This table covers 9 films that contain oxygen. The columns give ionisation energy, electron affinity and minimum direct gap, calculated with PBEsol0 using the unnamed code. The geometries used here were relaxed with PBE first.

```
crystal         crystal structure    film  ionisation energy (eV)  electron affinity (eV)  minimum direct gap (eV)
Sn3PbO8(010)                 Cmmm  10.4 Å                     8.7                     6.9                    1.922
ScAl2InO6(001)             P2_1/c  10.3 Å                     8.6                     4.5                    4.020
HfTiO4(001)                  P2/c   5.1 Å                     8.3                     3.1                    5.199
ZrSO(100)                  P4/nmm  19.9 Å                     6.9                     4.3                    2.571
La2O3(0001)                 P-3m1  18.6 Å                     6.9                     0.8                    6.226
Ba2ZnMoO6(110)              Fm-3m  11.6 Å                     6.8                     2.9                    3.914
Rh2O3(0001)                  R-3c  18.7 Å                     6.3                     3.6                    2.646
In2MoO6(001)             P4_2/mnm  19.3 Å                     5.9                     2.8                    3.091
Mg2ZnO3(001)                 Immm   9.1 Å                     5.7                     2.2                    3.508
```

Sn3PbO8(010) has the highest ionisation energy in the table, at 8.7 eV. Mg2ZnO3(001) has the lowest, at 5.7 eV. The electron affinity and the ionisation energy tend to rise together. One exception involves Rh2O3(0001) and La2O3(0001). Of the two, Rh2O3(0001) has the larger electron affinity, 3.6 eV to 0.8 eV. Its ionisation energy, at 6.3 eV, is lower than the 6.9 eV of La2O3(0001).